The mean nearest-neighbour distance and density of crystals of space group I-42d

Calculations with r2SCAN+D3(BJ)-ATM in the unnamed code give the mean nearest-neighbour distance and density of the 15 crystals of space group I-42d listed below. Mean atomic masses are given by the formula of each crystal and are not results of the calculations.

```
crystal  mean nearest-neighbour distance (Å)  density (g/cm³)  mean atomic mass (u)
Ga2AsP                                  2.38              4.8                    61
AlCuSe2                                 2.40              4.8                    62
GaAuSe2                                 2.47              7.3                   106
AlAgS2                                  2.33              3.9                    50
AlCuTe2                                 2.58              5.3                    86
MgGeBi2                                 2.77              6.3                   129
AgGaS2                                  2.35              4.7                    60
TiSi3O8                                 1.62              2.0                    22
GaCuS2                                  2.29              4.5                    49
MgSiAs2                                 2.41              3.6                    51
CdSiP2                                  2.33              4.0                    51
MgCdO2                                  2.02              5.1                    42
AgPN2                                   1.83              6.3                    42
GaCuSe2                                 2.40              5.6                    73
InCuSe2                                 2.46              5.8                    84
```

The mean atomic mass and the mean nearest-neighbour distance tend to rise together: a higher mean atomic mass usually comes with a larger mean nearest-neighbour distance. Compare Ga2AsP with MgSiAs2: a higher mean atomic mass for Ga2AsP (61 u against 51 u) comes with a smaller mean nearest-neighbour distance (2.38 Å against 2.41 Å). The largest mean nearest-neighbour distance belongs to MgGeBi2 (2.77 Å), the smallest mean nearest-neighbour distance to TiSi3O8 (1.62 Å).